Here are calculated values for 16 crystals that contain phosphorus, covering mean nearest-neighbour distance, elastic constant C11 and estimated Vickers hardness, obtained with MACE-MPA-0 using MACE.

| crystal | structure | mean nearest-neighbour distance (Å) | C11 (GPa) | estimated Vickers hardness (GPa) |
|---|---|---|---|---|
| InBP2 | P3m1 | 2.1364 | 84 | 4 |
| In5SbP4 | I-4 | 2.6088 | 89 | 4 |
| Ga4Sb3P | P-43m | 2.5135 | 76 | 4 |
| Al3In2As3P2 | R3m | 2.4541 | 123 | 5 |
| Al8Sb3As3P2 | P3m1 | 2.4902 | 110 | 5 |
| AlGa3SbP3 | P3m1 | 2.4227 | 107 | 5 |
| Ga3In2P5 | R3m | 2.4369 | 123 | 5 |
| AlInP2 | R3m | 2.4281 | 143 | 6 |
| AlInP2 | P-4m2 | 2.4447 | 151 | 6 |
| Al2AsP | P-4m2 | 2.4092 | 156 | 6 |
| Al3Ga2AsP4 | R3m | 2.3855 | 153 | 6 |
| AlB3P4 | P-43m | 2.0320 | 155 | 8 |
| Al3GaPN3 | P3m1 | 1.9818 | 230 | 11 |
| AlB2PN2 | I-4m2 | 1.7523 | 314 | 14 |
| B2PN | P3m1 | 1.7006 | 279 | 14 |
| BP | zinc blende | 1.9609 | 213 | 14 |

Looking at the elastic constant C11, the extremes are AlB2PN2 at 314 GPa and Ga4Sb3P at 76 GPa. There is a general tendency for the elastic constant C11 to be higher where the estimated Vickers hardness is higher, with some exceptions. One pair that goes against the trend is AlB3P4 and Al2AsP. The estimated Vickers hardness is 8 GPa for AlB3P4 and 6 GPa for Al2AsP, while the elastic constant C11 is 155 GPa and 156 GPa, so the elastic constant C11 of AlB3P4 is lower despite its higher estimated Vickers hardness. The mean elastic constant C11 is 274 GPa over the 3 crystals that contain nitrogen and 129 GPa over the others.